Table of basal-plane lattice thermal conductivity at 300 K and transverse speed of sound, crystals of three elements

Calculations with PET-MAD-S 1.6 in UPET 0.3.1 gave the basal-plane lattice thermal conductivity at 300 K and transverse speed of sound shown here. The set covers 8 crystals of three elements.

```
crystal,structure,basal-plane lattice thermal conductivity at 300 K (W/(m K)),transverse speed of sound (km/s)
Al4GaP5,I-4,40,4.21
AlB2N3,I-4m2,231,8.17
YGaN2,P-4m2,35,2.83
Al4GaSb5,I-4,33,2.44
Al2HgS4,I-4,3,2.44
GaBP2,P-4m2,108,4.74
Al3AsP2,I-4m2,64,3.99
Al4GaAs5,I-4,43,3.16
```

Top of the range in basal-plane lattice thermal conductivity at 300 K: AlB2N3, 231 W/(m K). Bottom: Al2HgS4, 3 W/(m K). In most cases, where the transverse speed of sound is higher, the basal-plane lattice thermal conductivity at 300 K is higher. The trend fails for Al4GaP5 against Al3AsP2. Transverse speed of sound: 4.21 km/s and 3.99 km/s. Basal-plane lattice thermal conductivity at 300 K: 40 W/(m K) and 64 W/(m K). The basal-plane lattice thermal conductivity at 300 K of Al4GaP5 is lower despite the higher transverse speed of sound. Only one element is swapped, moving down its group. The basal-plane lattice thermal conductivity at 300 K shows no steady trend: Al4GaP5 40 W/(m K), Al4GaAs5 43 W/(m K), Al4GaSb5 33 W/(m K).